Crystals of the Cu3Au type: calculated elastic constant C11, bulk modulus and lattice parameter a

The table below lists 11 crystals of the Cu3Au type together with their elastic constant C11, bulk modulus and lattice parameter a, all of which were calculated with PET-MAD-S 1.6 in UPET.

| crystal | C11 (GPa) | bulk modulus (GPa) | a (Å) |
|---|---|---|---|
| NaCd3 | 46.9 | 33.6 | 4.496 |
| YAl3 | 138.6 | 69.5 | 4.250 |
| Cu3Ge | 155.5 | 119.7 | 3.673 |
| AlCu3 | 163.3 | 127.8 | 3.645 |
| Cu3Pd | 177.2 | 137.1 | 3.670 |
| Al3Ir | 234.9 | 146.1 | 3.845 |
| InPt3 | 241.4 | 178.5 | 4.015 |
| ZnPt3 | 264.5 | 210.5 | 3.895 |
| AlPt3 | 301.5 | 212.5 | 3.897 |
| GaPt3 | 277.7 | 214.1 | 3.909 |
| HfIr3 | 428.5 | 250.7 | 3.945 |

The bulk modulus ranges from 33.6 GPa for NaCd3 up to 250.7 GPa for HfIr3, so these two crystals mark the lowest and the highest bulk modulus in the table. A general trend links the two properties, in that a higher elastic constant C11 usually comes with a higher bulk modulus.

Compare AlPt3 with GaPt3: AlPt3 has the higher elastic constant C11, 301.5 GPa against 277.7 GPa, while its bulk modulus of 212.5 GPa is lower than the 214.1 GPa of GaPt3. Going down a group for one element, as in AlPt3 212.5 GPa, GaPt3 214.1 GPa, InPt3 178.5 GPa, does not produce a steady trend in the bulk modulus.